Table of transverse speed of sound, volume per atom and Young's modulus for crystals that contain hafnium

Below are 10 crystals that contain hafnium with their transverse speed of sound, volume per atom and Young's modulus. The values come from SevenNet-l3i5 calculations run in SevenNet.

```json
[
  {"crystal": "Hf2TaC2N", "structure": "P-3m1", "transverse speed of sound (km/s)": 3.21, "volume per atom (Å³)": 11.85, "Young's modulus (GPa)": 354.4},
  {"crystal": "ZrHfN2", "structure": "Cm", "transverse speed of sound (km/s)": 3.45, "volume per atom (Å³)": 11.97, "Young's modulus (GPa)": 317.1},
  {"crystal": "SrHfAl2O6", "structure": "P4/mmm", "transverse speed of sound (km/s)": 4.12, "volume per atom (Å³)": 10.20, "Young's modulus (GPa)": 287.0},
  {"crystal": "HfGeO4", "structure": "I4_1/amd", "transverse speed of sound (km/s)": 3.45, "volume per atom (Å³)": 11.82, "Young's modulus (GPa)": 230.2},
  {"crystal": "Hf5SiN8", "structure": "R-3m", "transverse speed of sound (km/s)": 2.60, "volume per atom (Å³)": 12.45, "Young's modulus (GPa)": 180.6},
  {"crystal": "ZrHf3Zn4O12", "structure": "R3", "transverse speed of sound (km/s)": 3.02, "volume per atom (Å³)": 11.96, "Young's modulus (GPa)": 177.6},
  {"crystal": "Hf4SO7", "structure": "P1", "transverse speed of sound (km/s)": 2.53, "volume per atom (Å³)": 12.19, "Young's modulus (GPa)": 161.4},
  {"crystal": "ZrHfO4", "structure": "C2/m", "transverse speed of sound (km/s)": 2.57, "volume per atom (Å³)": 14.51, "Young's modulus (GPa)": 116.7},
  {"crystal": "HfNbNi2", "structure": "P4/mmm", "transverse speed of sound (km/s)": 1.63, "volume per atom (Å³)": 15.48, "Young's modulus (GPa)": 79.3},
  {"crystal": "Hf2Sn2SeS7", "structure": "Cm", "transverse speed of sound (km/s)": 1.97, "volume per atom (Å³)": 24.45, "Young's modulus (GPa)": 49.9}
]
```

There is a broad trend in the table. A higher transverse speed of sound tends to go with a smaller volume per atom, though not in every case. Not every crystal fits. ZrHfN2 has the higher transverse speed of sound (3.45 km/s, against 3.21 km/s for Hf2TaC2N) but the larger volume per atom (11.97 Å³, against 11.85 Å³). At one end of the volume per atom column stands Hf2Sn2SeS7 with 24.45 Å³. At the other end stands SrHfAl2O6 with 10.20 Å³.